### Calculated density, mean nearest-neighbour distance and lattice parameter c of crystals of the WC type that contain indium

Calculations with PBE, carried out in VASP, yielded the density, mean nearest-neighbour distance and lattice parameter c of the 10 crystals of the WC type that contain indium shown in the table.

```
crystal,density (g/cm³),mean nearest-neighbour distance (Å),c (Å)
InSb,7.090,3.3955,5.5491
InCd,7.350,3.2645,5.5624
InHg,9.613,3.2139,4.9294
MgIn,4.750,3.1267,4.8717
TiIn,6.700,3.0128,4.8481
InAg,8.629,2.9935,4.6865
ZnIn,6.716,2.9391,4.3227
InP,5.483,2.8106,3.4422
InNi,8.575,2.6704,3.9113
InN,7.872,2.3918,2.9480
```

The lattice parameter c ranges from 2.9480 Å for InN to 5.5624 Å for InCd. As a rule, crystals whose lattice parameter c is larger also have a larger mean nearest-neighbour distance. The tendency is not followed by InCd and InSb. Although the lattice parameter c of InCd is larger (5.5624 Å against 5.5491 Å), its mean nearest-neighbour distance is smaller than that of InSb (3.2645 Å against 3.3955 Å).

The volumes given by PBE tend to exceed measured values slightly. As a result, densities come out slightly too low.